### Computed mean nearest-neighbour distance and formation energy for crystals of four elements

This table collects calculated mean nearest-neighbour distance and formation energy for 14 crystals of four elements, obtained with PBEsol in VASP 6.6.1.

| crystal | structure | mean nearest-neighbour distance (Å) | formation energy (eV/atom) |
|---|---|---|---|
| MgHfAl2O6 | Imm2 | 1.90 | −3.12 |
| Al3Ga2In2As7 | I-4m2 | 2.49 | −0.32 |
| Sc2GaInS6 | Cm | 2.39 | −1.22 |
| Cs2NbSbO6 | Fm-3m | 2.21 | −1.93 |
| NbCoCuAg | Pmmm | 2.52 | 0.22 |
| NaTlSn2I6 | P4/mmm | 3.29 | −0.68 |
| HfZnCu2Se4 | I-4 | 2.42 | −0.58 |
| Zr2TiMoN4 | P3m1 | 2.21 | −1.27 |
| AlCdNO | Pmc2_1 | 1.92 | −1.35 |
| La2Sc2SiPb | I4mm | 3.02 | −0.57 |
| Zn2Cd3Hg5Te10 | P1 | 2.74 | −0.26 |
| Cs5Rb6NaO12 | Pmm2 | 2.15 | −1.08 |
| Ga6SbAs3P2 | Cm | 2.41 | −0.28 |
| Ti3Ni3Si2Ge | P-62m | 2.41 | −0.81 |

NaTlSn2I6 has the largest mean nearest-neighbour distance in the set, 3.29 Å, while MgHfAl2O6 has the smallest mean nearest-neighbour distance, 1.90 Å. A higher formation energy mostly goes with a larger mean nearest-neighbour distance in this table. Compared with NaTlSn2I6, Ga6SbAs3P2 goes against the tendency. Its formation energy is higher (−0.28 eV/atom against −0.68 eV/atom), but its mean nearest-neighbour distance is smaller (2.41 Å against 3.29 Å). With a formation energy of −0.58 eV/atom, HfZnCu2Se4 is close to La2Sc2SiPb at −0.57 eV/atom. The mean nearest-neighbour distance of HfZnCu2Se4, 2.42 Å, differs clearly from the 3.02 Å of La2Sc2SiPb.